We calculated the bulk modulus, minimum optical phonon frequency, c-axis thermal expansion coefficient at 300 K and shear modulus for 6 crystals of space group P-3m1 that contain palladium with PET-OMAD-S in UPET, and the results are listed below.

```
crystal  bulk modulus (GPa)  min. optical phonon at Γ (cm⁻¹)  c-axis thermal expansion coefficient at 300 K (×10⁻⁶/K)  shear modulus (GPa)
In3Pd2                  101                             87.4                                                    11.63                   37
InAuPd2                 142                             66.3                                                    -5.76                   35
CuPdSb2                  96                             95.8                                                     7.01                   30
K2PdC2                   36                             48.8                                                    -9.00                   16
Rb2PdC2                  34                             31.9                                                    -8.29                   14
Cs2PdC2                  32                             24.9                                                    -8.11                   12
```

There is a tendency here: a higher shear modulus usually goes along with a higher minimum optical phonon frequency. Here is one case that does not fit: the shear modulus is 37 GPa for In3Pd2 and 30 GPa for CuPdSb2, while the minimum optical phonon frequency is 87.4 cm⁻¹ for In3Pd2 and 95.8 cm⁻¹ for CuPdSb2, so In3Pd2 has the lower minimum optical phonon frequency of the two. The 3 crystals that contain carbon have a mean minimum optical phonon frequency of 35.2 cm⁻¹. For the others, the mean is 83.2 cm⁻¹. The minimum optical phonon frequency runs from 24.9 cm⁻¹ for Cs2PdC2 up to 95.8 cm⁻¹ for CuPdSb2.